Below: effective hole mass and band gap for 13 crystals of space group P3m1 that contain sulfur, as calculated with r2SCAN in GPAW. Structures used here came from an earlier relaxation with PBEsol.

```
crystal,hole mass (mₑ),band gap (eV)
Cd4SeS3,0.381,1.2
Pb4TeSeS2,0.428,1.1
MgCd3Se2S2,0.436,1.5
Zn2TeS,0.300,0.8
BeCd3SeS3,0.501,1.5
Zn4SeS3,0.425,2.2
Zn2HgTeS2,0.195,0.3
Mg4TeSeS2,0.513,2.1
Zn2CdTeS2,0.286,0.7
BeCd3Se2S2,0.422,1.4
MgZn2TeS2,0.317,1.0
Mg3Zn2CdS6,0.659,2.6
Cd3PbSeS3,0.467,1.5
```

The effective hole mass was largest for Mg3Zn2CdS6 (0.659 mₑ) and smallest for Zn2HgTeS2 (0.195 mₑ). In most cases, a crystal with a larger effective hole mass also showed a larger band gap.

BeCd3SeS3 and Zn4SeS3 were one exception. Although BeCd3SeS3 had the larger effective hole mass (0.501 mₑ, against 0.425 mₑ for Zn4SeS3), its band gap of 1.5 eV was smaller than the 2.2 eV of Zn4SeS3. Pb4TeSeS2 and BeCd3Se2S2 also went against the trend. Pb4TeSeS2 had the larger effective hole mass of the two (0.428 mₑ against 0.422 mₑ), but its band gap was smaller, at 1.1 eV against 1.4 eV for BeCd3Se2S2. The mean effective hole mass was 0.340 mₑ among the 6 crystals that contain tellurium and 0.470 mₑ among the rest.